Crystals of three elements: volume per atom and elastic constant C11

Here we compare volume per atom and elastic constant C11 for 10 crystals of three elements. The values come from calculations with PET-OMat-S, run in UPET.

| crystal | structure | volume per atom (Å³) | C11 (GPa) |
|---|---|---|---|
| CuGeTe2 | P4/mmm | 23.7 | 79.2 |
| ScReC2 | P6_3/mmc | 10.9 | 484.2 |
| Hf2PN | R-3m | 14.7 | 310.2 |
| AlGa4P5 | R3m | 20.9 | 150.3 |
| ZrV2H4 | I4_1/a | 8.4 | 241.5 |
| FeCo2Ni | R-3m | 11.0 | 274.3 |
| ScTaMo4 | F-43m | 17.6 | 261.3 |
| ScTaPd6 | P4/mmm | 15.8 | 250.4 |
| Al2PtRh | P4/mmm | 14.1 | 193.8 |
| Zr2NiAg | P4/mmm | 18.2 | 117.7 |

Of all the crystals here, ScReC2 has the highest elastic constant C11. Its value is 484.2 GPa. The lowest elastic constant C11 is that of CuGeTe2, 79.2 GPa. In most cases, the volume per atom is smaller when the elastic constant C11 is higher. This is a tendency, not a law. One exception is Hf2PN compared with ZrV2H4. The elastic constant C11 of Hf2PN is higher (310.2 GPa against 241.5 GPa). Its volume per atom, 14.7 Å³, is still larger than the 8.4 Å³ of ZrV2H4. Another case goes against the trend. Compare ScTaMo4 with Al2PtRh. For elastic constant C11, ScTaMo4 leads with 261.3 GPa, while Al2PtRh has 193.8 GPa. For volume per atom, the order does not follow: ScTaMo4 has 17.6 Å³, Al2PtRh has 14.1 Å³, so the value for ScTaMo4 is larger. Group the crystals by whether they contain scandium. There are 3 that do, with a mean elastic constant C11 of 332.0 GPa. The others have a mean of 195.3 GPa.